# Minimum direct gap, ionisation energy and surface energy in a set of films that contain tellurium

I used GPAW 26.7.0 with r2SCAN to calculate the minimum direct gap, ionisation energy and surface energy of 19 films that contain tellurium, and the table lists the results.

| crystal | crystal structure | film | minimum direct gap (eV) | ionisation energy (eV) | surface energy (J/m²) |
|---|---|---|---|---|---|
| Mg4HgTe5(100) | I-4 | 20.4 Å | 2.10 | 5.8 | 0.5 |
| Ca2TeSe(11-20) | R3m | 7.1 Å | 2.73 | 5.1 | 0.4 |
| Pb6Te5Se(10-10) | P-3m1 | 11.7 Å | 0.71 | 4.8 | 0.4 |
| RbInTe2(101) | I4/mcm | 8.5 Å | 1.87 | 4.9 | 0.3 |
| Ge2TeSe(010) | Cm | 12.1 Å | 1.06 | 5.0 | 0.3 |
| KNaTe(001) | Pnma | 9.2 Å | 2.35 | 3.6 | 0.3 |
| Cd4TeSeS2(010) | Cm | 10.7 Å | 1.78 | 5.9 | 0.3 |
| Zn3Te2Se(11-20) | P3m1 | 8.5 Å | 2.22 | 5.6 | 0.3 |
| AgInTe2(110) | I-42d | 6.8 Å | 1.46 | 5.5 | 0.3 |
| Cd3TeSe2(110) | Cmc2_1 | 13.0 Å | 1.62 | 5.8 | 0.3 |
| InBiTe2(11-20) | R-3m | 9.0 Å | 0.53 | 4.2 | 0.3 |
| Pb2TeS(11-20) | R-3m | 8.9 Å | 1.53 | 4.8 | 0.3 |
| MgHgTeSe(11-20) | R3m | 4.4 Å | 2.47 | 5.9 | 0.2 |
| SnPb2Te2Se(100) | Imm2 | 8.9 Å | 0.73 | 4.5 | 0.2 |
| CdPbTeS(11-20) | R3m | 6.3 Å | 2.35 | 5.2 | 0.2 |
| PbTe(001) | rock salt | 12.9 Å | 1.38 | 4.7 | 0.2 |
| CdHg2Te3(11-20) | P3m1 | 4.6 Å | 1.81 | 5.4 | 0.2 |
| K2Te(111) | antifluorite | 19.0 Å | 2.61 | 3.6 | 0.2 |
| Hg3Te2Se(100) | I-4m2 | 9.0 Å | 0.85 | 5.2 | 0.2 |

Ca2TeSe(11-20) has the largest minimum direct gap in the table, at 2.73 eV, while InBiTe2(11-20) has the smallest, at 0.53 eV. Across this set, the minimum direct gap gives no reliable indication of the ionisation energy.